Calculations with PBEsol in the unnamed code gave the density, maximum zone-centre phonon frequency without LO shift, volume per atom and minimum optical phonon frequency of 8 crystals of space group Cmcm, which are collected in the table below.

| crystal | density (g/cm³) | max. phonon at Γ, no LO shift (cm⁻¹) | volume per atom (Å³) | min. optical phonon at Γ (cm⁻¹) |
|---|---|---|---|---|
| ScZnAu | 9.7 | 227.2 | 17.6 | 64 |
| Ti2Ta | 9.0 | 250.7 | 17.1 | 38 |
| Ti3Ru | 6.7 | 308.2 | 15.1 | 124 |
| CsY2CuS4 | 4.5 | 327.1 | 23.3 | 52 |
| Al3CoNiCu | 6.0 | 407.5 | 12.2 | -67 |
| NbV2C | 7.4 | 574.0 | 11.6 | 177 |
| NaMgPO3 | 2.7 | 768.1 | 12.9 | -810 |
| Ti2AlO5 | 3.9 | 783.7 | 10.7 | 139 |

The maximum zone-centre phonon frequency without LO shift and the volume per atom generally moved in opposite directions: a higher maximum zone-centre phonon frequency without LO shift mostly went with a smaller volume per atom. Compared with Ti2Ta, CsY2CuS4 had a higher maximum zone-centre phonon frequency without LO shift, 327.1 cm⁻¹ against 250.7 cm⁻¹, and yet a larger volume per atom, 23.3 Å³ against 17.1 Å³, contrary to the tendency. Negative entries in the phonon table marked imaginary frequencies. Where one appeared, the structure was not stable in the form that had been computed.